# Table of band gap and ionisation energy for films that contain nitrogen

For 13 films that contain nitrogen, the band gap and ionisation energy were calculated with HSE03 using VASP 6.6.1, and the results are collected below. The crystal structures were relaxed with PBE before these calculations.

| crystal | crystal structure | film | band gap (eV) | ionisation energy (eV) |
|---|---|---|---|---|
| SrSnN2(100) | P4/nmm | 6.0 Å | 0.22 | 4.0 |
| GaAlN2(10-10) | R-3m | 5.1 Å | 0.25 | 4.2 |
| ScInN2(110) | P4/mmm | 9.2 Å | 0.61 | 4.2 |
| ScN(001) | – | 14 Å, Sc at the surface | 0.77 | 4.0 |
| In2PN(11-20) | P3m1 | 7.8 Å | 1.04 | 5.5 |
| MgSnN2(11-20) | P3m1 | 6.9 Å | 1.15 | 5.8 |
| YScN2(110) | P4/mmm | 4.7 Å | 1.24 | 3.3 |
| Al2In2P3N(11-20) | – | 8 Å, N at the surface | 1.38 | 5.5 |
| Sc2Al3GaN6(100) | C2/m | 13.6 Å | 1.53 | 4.2 |
| AlBN2(11-20) | R3m | 4.3 Å | 1.92 | 5.4 |
| SiGeN2O(010) | Cm | 9.0 Å | 2.82 | 7.3 |
| BN(110) | zinc blende | 9.0 Å | 3.45 | 7.4 |
| AlN(11-20) | wurtzite | 7.8 Å | 3.67 | 6.3 |

The band gap mostly rises along with the ionisation energy. GaAlN2(10-10) does not fit this tendency. Its ionisation energy is higher than that of YScN2(110) (4.2 eV against 3.3 eV), yet its band gap is smaller (0.25 eV against 1.24 eV). The same break in the trend shows up for In2PN(11-20) and Sc2Al3GaN6(100). Although In2PN(11-20) has the higher ionisation energy of the two (5.5 eV versus 4.2 eV), its band gap (1.04 eV) is smaller than that of Sc2Al3GaN6(100) (1.53 eV).